Below are densities of states near the Fermi level for 7 crystals that contain phosphorus, as obtained from calculations with PBE in Elk. Structures used here come from an earlier relaxation with r2SCAN. The mean atomic mass is not a calculated result. It follows from the chemical formula.

```
crystal          mean atomic mass (u)  DOS within 0.2 eV of the Fermi level (states/eV per atom)
ScP2 (P6/mmm)                   35.63                                                        0.5
SrSnP (P4/nmm)                  79.10                                                        0.3
TaNbP2 (P4/mmm)                 83.95                                                        0.7
TaNbP2 (P-6m2)                  83.95                                                        0.2
LaP (rock salt)                 84.94                                                        0.1
TaP (rock salt)                105.96                                                        0.7
PbP (P4/mmm)                   119.09                                                        0.6
```

TaNbP2 (P4/mmm) and LaP have nearly the same mean atomic mass (83.95 u and 84.94 u) but clearly different densities of states near the Fermi level (0.7 states/eV per atom and 0.1 states/eV per atom). Within this set, density of states near the Fermi level does not follow mean atomic mass in any clear way.